# Minimum direct gaps of crystals of three elements

The following table contains minimum direct gaps for 16 crystals of three elements. The values were calculated with VASP at the mTASK level. All crystal structures had first been relaxed with r2SCAN before the values were calculated. The mean atomic mass given in the table is derived from the formula, not from the calculations.

| crystal | structure | minimum direct gap (eV) | mean atomic mass (u) |
|---|---|---|---|
| MgSO4 | Cmcm | 9.5 | 20.06 |
| Al2CO | I-42d | 3.4 | 20.49 |
| Si5SnN8 | Pm | 4.7 | 26.51 |
| VGa3O7 | R3m | 4.3 | 33.83 |
| Al3InP4 | Pmm2 | 2.7 | 39.96 |
| Al2In3P5 | R3m | 2.6 | 55.33 |
| KTaO2 | P6_3/mmc | 2.2 | 63.01 |
| SrBi2O6 | P-31m | 2.7 | 66.84 |
| GaIn3P4 | Pmm2 | 2.0 | 67.26 |
| Al3Ga2Sb5 | I-4m2 | 1.5 | 82.92 |
| ZnCd2Se3 | P3m1 | 2.2 | 87.85 |
| In7As6P | R3m | 0.7 | 91.73 |
| Ag2SnTe3 | Cmc2_1 | 0.5 | 119.54 |
| Pb5SeS4 | C2/m | 1.6 | 124.32 |
| Ba2AuAs | Heusler | 1.8 | 136.64 |
| HgCdTe2 | Pmc2_1 | 0.8 | 142.05 |

Among the crystals listed, MgSO4 has the largest minimum direct gap, at 9.5 eV, and Ag2SnTe3 the smallest, at 0.5 eV. The minimum direct gap is mostly smaller where the mean atomic mass is higher. Against this trend, the minimum direct gap of Ba2AuAs (1.8 eV) is larger than that of In7As6P (0.7 eV), even though the mean atomic mass of Ba2AuAs (136.64 u) is higher than that of In7As6P (91.73 u). HgCdTe2 and Ag2SnTe3 also depart from the tendency. Although a higher mean atomic mass is found for HgCdTe2 (142.05 u against 119.54 u), its minimum direct gap is larger, with 0.8 eV against 0.5 eV for Ag2SnTe3.